# Calculated maximum atomic spin moment and volume per atom of crystals of space group Pbcn

Calculations with PBE+U in VASP 6.6.1 give the maximum atomic spin moment and volume per atom of the 13 crystals of space group Pbcn listed here. The mean atomic mass follows from the formula alone and does not come from the calculations.

```
crystal   max. spin moment of an atom (μB)  mean atomic mass (u)  volume per atom (Å³)
Gd2INCl2                               6.9                    88                  28.2
Gd2NCl3                                6.9                    72                  23.1
GdAgCl4                                6.8                    68                  28.2
EuPtCl4                                6.7                    81                  25.9
EuB2O4                                 6.7                    34                  12.8
Rb2MnO2                                4.5                    52                  20.7
MnAgF4                                 3.9                    40                  14.6
LiMnF4                                 3.9                    23                  11.1
FeCuF4                                 3.8                    33                  12.3
NaCoF4                                 3.2                    26                  13.0
CoHgF4                                 2.8                    56                  14.2
NbVO4                                  1.8                    35                  11.3
InNiF4                                 1.8                    42                  14.4
```

With 11.1 Å³ and 11.3 Å³, LiMnF4 and NbVO4 are nearly matched in volume per atom. In maximum atomic spin moment, however, they differ clearly: 3.9 μB for LiMnF4 and 1.8 μB for NbVO4. There is a tendency for a larger volume per atom to go with a larger maximum atomic spin moment. One counterexample is InNiF4, whose volume per atom of 14.4 Å³ is larger than that of LiMnF4 (11.1 Å³), although its maximum atomic spin moment, 1.8 μB, is smaller than the 3.9 μB of LiMnF4. Of the crystals listed, 4 contain chlorine. Their mean maximum atomic spin moment is 6.8 μB, while that of the others is 3.6 μB.